# A survey of crystals of the CsCl type by calculated density of states near the Fermi level and Fermi velocity

The table below collects the calculated density of states near the Fermi level and Fermi velocity of 13 crystals of the CsCl type, obtained with PBEsol in FLEUR. Structural relaxation preceded these calculations and was done with r2SCAN. The mean atomic mass is given by the chemical formula alone and was not calculated.

| crystal | DOS within 0.2 eV of the Fermi level (states/eV per atom) | mean atomic mass (u) | mean Fermi velocity (×10⁵ m/s) |
|---|---|---|---|
| TaPd | 1.3 | 144 | 3.98 |
| ScZn | 1.0 | 55 | 3.38 |
| NiSn | 0.6 | 89 | 5.98 |
| InPd | 0.4 | 111 | 9.66 |
| GaPd | 0.3 | 88 | 8.86 |
| AlPd | 0.3 | 67 | 9.74 |
| InAg | 0.4 | 111 | 11.75 |
| LuAu | 0.5 | 186 | 7.20 |
| CuSi | 0.4 | 46 | 11.87 |
| ZnCu | 0.2 | 64 | 12.85 |
| SrTl | 0.6 | 146 | 7.76 |
| LiAg | 0.3 | 57 | 10.11 |
| VW | 0.8 | 117 | 5.79 |

- Where the density of states near the Fermi level is higher, the Fermi velocity is usually lower.
- For InAg, the density of states near the Fermi level of 0.4 states/eV per atom exceeds the 0.3 states/eV per atom of GaPd, yet its Fermi velocity is higher, 11.75 ×10⁵ m/s against 8.86 ×10⁵ m/s, contrary to the trend.
- CuSi and AlPd likewise run against the tendency, since CuSi combines a higher density of states near the Fermi level (0.4 states/eV per atom versus 0.3 states/eV per atom for AlPd) with a Fermi velocity of 11.87 ×10⁵ m/s, which is higher than the 9.74 ×10⁵ m/s found for AlPd.
- At the top of the range in density of states near the Fermi level stands TaPd with 1.3 states/eV per atom, while ZnCu, with 0.2 states/eV per atom, sits at the bottom.